Defect formation energy, maximum shift of a host atom and outward shift of the neighbours for a set of point defects in crystals that contain selenium

The table lists the defect formation energy, maximum shift of a host atom and outward shift of the neighbours of 9 point defects in crystals that contain selenium. All values were calculated with PBEsol in VASP.

| crystal | crystal structure | defect | defect formation energy (eV) | max. shift of a host atom (Å) | mean outward shift of neighbours (Å) |
|---|---|---|---|---|---|
| PtTeSe | P2_1/m | Pt-on-Se antisite, cell of 24 atoms | 0.982 | 0.385 | -0.037 |
| BiSbTe2Se | – | Se-on-Sb antisite (next to 1 Se and 5 Te), sheet, cell of 20 atoms | 1.119 | 0.771 | 0.056 |
| Zn3CdSeS3 | P3m1 | Zn vacancy (next to 4 S), +3% biaxial strain in the (0001) plane, cell of 31 atoms | 3.871 | 0.261 | 0.020 |
| ScBiTe2Se | – | Se-on-Te antisite (next to 2 Bi and 1 Sc), sheet, cell of 20 atoms | -0.431 | 0.087 | -0.027 |
| GaIn2Te2Se | P3m1 | Te-on-Ga antisite, cell of 24 atoms | 0.846 | 0.150 | 0.103 |
| Cd2TeSe | R3m | Se vacancy, cell of 27 atoms | 2.843 | 1.203 | -0.244 |
| Mg2Zn2SeS3 | P3m1 | Mg-on-Zn antisite (next to 1 S and 3 Se), cell of 32 atoms | -0.992 | 0.109 | 0.078 |
| Zn4CdTe4Se | R3m | Te vacancy (site 3 of 4), cell of 29 atoms | 3.148 | 0.888 | -0.389 |
| InSbSe3 | – | Sb-on-In antisite, sheet, cell of 20 atoms | 0.412 | 0.103 | 0.054 |

There is a tendency for the defect formation energy to increase with the maximum shift of a host atom. The Se-on-Sb antisite in BiSbTe2Se and the Zn vacancy in Zn3CdSeS3 go against this tendency. The maximum shift of a host atom of the Se-on-Sb antisite in BiSbTe2Se is larger (0.771 Å against 0.261 Å), yet its defect formation energy is lower (1.119 eV against 3.871 eV). Of all entries, the Zn vacancy in Zn3CdSeS3 has the highest defect formation energy (3.871 eV). The Mg-on-Zn antisite in Mg2Zn2SeS3 has the lowest (-0.992 eV). The 3 crystals that contain cadmium have a mean defect formation energy of 3.287 eV. The others have a mean of 0.323 eV. The defects are neutral. Their energies are for atoms exchanged with the pure elements.